# Mean nearest-neighbour distance and effective electron mass of crystals of three elements

The table lists 16 crystals of three elements with their mean nearest-neighbour distance and effective electron mass. All values come from PBE calculations run in SIESTA 5.4.2.

```
crystal   structure  mean nearest-neighbour distance (Å)  electron mass (mₑ)
Mg3Te2Se      P-6m2                               2.9219                 0.3
Ba2NF         P-3m1                               2.7962                 0.6
MgZnSe2          Cm                               2.5326                 0.1
TaCu3S4       P-43m                               2.3440                 1.2
ZnGa2S4         I-4                               2.3406                 0.2
ScAgF4         R-3m                               2.1699                 0.6
Ag2PtF6       P-3m1                               2.1385                 1.4
Mg3Zn2O5       R-3m                               2.1362                 0.3
Ga3AlN4         R3m                               1.9489                 0.2
NbSbO5           Cc                               1.9448                 0.7
Al6PN5           Cm                               1.9408                 0.3
CaMoO4     I4_1/amd                               1.8881                 1.2
LiAlO2     P4_12_12                               1.8281                 0.5
ZnSiN2         P3m1                               1.7958                 0.2
ScBN2           R3m                               1.7155                 1.3
B2PN            R3m                               1.6974                 0.4
```

In the table, Mg3Te2Se has the largest mean nearest-neighbour distance. That value is 2.9219 Å. At the other end sits B2PN, with 1.6974 Å. The mean nearest-neighbour distance and the effective electron mass do not track each other here. Knowing one tells you little about the other. Take Ag2PtF6 and Mg3Zn2O5. The mean nearest-neighbour distance barely differs, 2.1385 Å versus 2.1362 Å. The effective electron mass does differ, 1.4 mₑ versus 0.3 mₑ.